Elastic constant C11 and Young's modulus across crystals that contain indium, as calculated

GPAW calculations at the PBE level supplied the elastic constant C11 and Young's modulus of the 9 crystals that contain indium collected here. The mean atomic mass column is read off the formula, not computed in the runs.

```
crystal            C11 (GPa)  Young's modulus (GPa)  mean atomic mass (u)
ScInN2 (R-3m)            356                    251                 46.95
YInN2 (P4/mmm)           300                    248                 57.94
AlInS3 (R3c)             143                     95                 47.60
AlInS3 (P6_3/mmc)        115                     84                 47.60
LiIn2Pt (Heusler)        101                     80                107.92
InP (R-3m)                96                     77                 72.90
AlInSbP (P3m1)            94                     71                 73.63
AlGaInSb3 (P3m1)          79                     61                 96.13
Li2InPb (Heusler)         43                     38                 83.97
```

Here elastic constant C11 and Young's modulus follow one and the same ranking from top to bottom, without exception. No other crystal in the table reaches the Young's modulus of ScInN2, 251 GPa, and none falls below that of Li2InPb, 38 GPa.